Computed substitution energy and change in volume per atom for a set of manganese-doped crystals that contain carbon

Calculated substitution energy and change in volume per atom are given below for 13 manganese-doped crystals that contain carbon. All values were obtained with PET-OMat-S using UPET.

| crystal | crystal structure | defect | substitution energy (eV) | change in volume (%) |
|---|---|---|---|---|
| ZrWC | P3m1 | Mn-doped, cell of 27 atoms | 1.6 | -2.29 |
| Ti2AlC | P6_3/mmc | Mn-doped, cell of 32 atoms | 1.3 | -1.56 |
| TiW2CN2 | P-6m2 | Mn-doped, cell of 24 atoms | 1.1 | -1.55 |
| Nb2C | CdI2 type | Mn-doped, cell of 27 atoms | 1.3 | -1.44 |
| Ta2Nb2C3 | R3m | Mn-doped, cell of 28 atoms | 1.1 | -1.44 |
| TiC | rock salt | Mn-doped, cell of 32 atoms | 2.5 | -1.19 |
| NbW2Mo2C5 | P3m1 | Mn-doped, cell of 40 atoms | 1.2 | -1.06 |
| TiTaC2 | R-3m | Mn-doped, cell of 28 atoms | 2.9 | -0.97 |
| Hf3TiC4 | Cmmm | Mn-doped, cell of 32 atoms | 3.1 | -0.87 |
| TiTa3C4 | Pm-3m | Mn-doped, cell of 32 atoms | 2.9 | -0.55 |
| Si5C3 | P-43m | Mn-doped, cell of 32 atoms | 2.5 | -0.42 |
| HfTi2CN2 | Imm2 | Mn-doped, cell of 30 atoms | 3.1 | -0.12 |
| SiC | zinc blende | Mn-doped, cell of 32 atoms | 2.7 | 0.24 |

The change in volume per atom ranges from -2.29 % for Mn-doped ZrWC to 0.24 % for Mn-doped SiC. Crystals with a higher substitution energy generally have a larger change in volume per atom as well, though not without exception.

Compare Mn-doped ZrWC and Mn-doped Ta2Nb2C3: the substitution energy is higher for Mn-doped ZrWC (1.6 eV as opposed to 1.1 eV), yet the change in volume per atom of Mn-doped ZrWC is smaller, at -2.29 % against -1.44 %. Averaged over the 3 crystals that contain tungsten, the change in volume per atom is -1.63 %, compared with -0.83 % for the others.